## Band gaps for a set of crystals that contain gallium

We computed the band gaps of 7 crystals that contain gallium with r2SCAN in VASP. The values are listed below. All structures were taken from an earlier relaxation with PBEsol. Unlike the other columns, the mean atomic mass does not come from the calculations but simply from the formula.

| crystal | structure | mean atomic mass (u) | band gap (eV) |
|---|---|---|---|
| LiGaO2 | I4_1/amd | 27 | 4.104 |
| Ti12GaIn2Sn | P-6m2 | 62 | 0.000 |
| YGaO3 | R3c | 41 | 4.565 |
| MgGaSe2I | P2/m | 76 | 0.874 |
| AlGa2AsN2 | P3m1 | 45 | 0.000 |
| LiGaO2 | R-3m | 27 | 4.810 |
| Al2GaCo2 | P3m1 | 48 | 0.000 |

In most cases, a larger band gap goes together with a lower mean atomic mass. MgGaSe2I is an exception to this trend: its band gap is larger than that of AlGa2AsN2 (0.874 eV against 0.000 eV), yet its mean atomic mass is higher (76 u against 45 u). For the 3 crystals that contain oxygen, the mean band gap comes to 4.493 eV. The other crystals give a mean of 0.218 eV.